# Point defects in crystals that contain silicon: density of states near the Fermi level, maximum shift of a host atom and outward shift of the neighbours

The density of states near the Fermi level, maximum shift of a host atom and outward shift of the neighbours of 9 point defects in crystals that contain silicon follow. They were calculated with VASP 6.6.1, using PBEsol.

```
crystal     crystal structure                                                           defect  DOS within 0.4 eV of the Fermi level (states/eV per atom)  max. shift of a host atom (Å)  mean outward shift of neighbours (Å)
CoSi2                fluorite                                     Co vacancy, cell of 23 atoms                                                      0.340                           0.02                                   0.0
TiNbW2Si4                Pmm2  Ti-on-W antisite (next to 4 Nb, 6 Si and 2 W), cell of 32 atoms                                                      0.452                           0.05                                   0.0
ZrTiSi4                  P2/c                              Zr-on-Ti antisite, cell of 36 atoms                                                      0.358                           0.08                                   0.1
RuSi                CsCl type                                     Ru vacancy, cell of 31 atoms                                                      0.213                           0.12                                  -0.1
Co3NiSi4                   R3       Si vacancy (next to 6 Co, 1 Ni and 6 Si), cell of 31 atoms                                                      0.355                           0.12                                   0.0
Pd2Pt2SiGe               Pmmm                                     Pt vacancy, cell of 23 atoms                                                      0.333                           0.12                                   0.0
Si4Ge2SnC3                R3m                Sn-on-Si antisite (site 3 of 4), cell of 30 atoms                                                      0.175                           0.25                                   0.3
PdPtSi                   Amm2                       Pt vacancy (4-fold site), cell of 26 atoms                                                      0.216                           0.37                                  -0.1
Si2Ge3C                    Cm                       Si vacancy (next to 1 C), cell of 35 atoms                                                      0.199                           0.44                                   0.3
```

As a rule, the density of states near the Fermi level is lower where the maximum shift of a host atom is larger. The rule is not strict. Compare the Zr-on-Ti antisite in ZrTiSi4 and the Co vacancy in CoSi2. The maximum shift of a host atom of the Zr-on-Ti antisite in ZrTiSi4 is larger: 0.08 Å against 0.02 Å. But its density of states near the Fermi level is higher: 0.358 states/eV per atom against 0.340 states/eV per atom. The Ti-on-W antisite in TiNbW2Si4 has the highest density of states near the Fermi level in the table, 0.452 states/eV per atom. The Sn-on-Si antisite in Si4Ge2SnC3 has the lowest density of states near the Fermi level, 0.175 states/eV per atom. The mean density of states near the Fermi level is 0.236 states/eV per atom for the 3 crystals that contain germanium, and 0.322 states/eV per atom for the rest.